### The band gap, density, effective electron mass and mean nearest-neighbour distance of crystals that contain scandium

The table below lists the band gap, density, effective electron mass and mean nearest-neighbour distance of 8 crystals that contain scandium, all calculated with PBE+D3(BJ) in the unnamed plane-wave code.

| crystal | structure | band gap (eV) | density (g/cm³) | electron mass (mₑ) | mean nearest-neighbour distance (Å) |
|---|---|---|---|---|---|
| Sc2Bi2Te3Se3 | Cm | 0.39 | 6.563 | 0.43 | 2.8005 |
| Sc3BiTe5Se | Cm | 0.46 | 6.206 | 0.31 | 2.8127 |
| ScSbTe2S | R3m | 0.71 | 5.531 | 0.97 | 2.7927 |
| ScSbTe3 | P3m1 | 0.69 | 5.356 | 1.56 | 2.8345 |
| ScAuF4 | Cmmm | 0.86 | 5.267 | 0.75 | 2.0890 |
| ScInSe3 | P3m1 | 1.03 | 4.826 | 0.66 | 2.5880 |
| Sc2TeSeS | R3m | 0.92 | 4.460 | 0.76 | 2.6346 |
| Sc2PBrCl2 | P2/m | 1.33 | 2.755 | 2.99 | 2.4822 |

No crystal in the table exceeds the band gap of Sc2PBrCl2, at 1.33 eV, and none falls below that of Sc2Bi2Te3Se3, at 0.39 eV. Crystals with a larger band gap tend to have a lower density, though not in every case.

The trend does not hold for ScSbTe2S and ScSbTe3. With 0.71 eV against 0.69 eV, ScSbTe2S is the one whose band gap is larger, but its density is higher (5.531 g/cm³ against 5.356 g/cm³). Among the 5 crystals that contain tellurium, the mean band gap is 0.63 eV. The remaining crystals average 1.07 eV.

Band gaps calculated with PBE+D3(BJ) usually come out smaller than measured ones.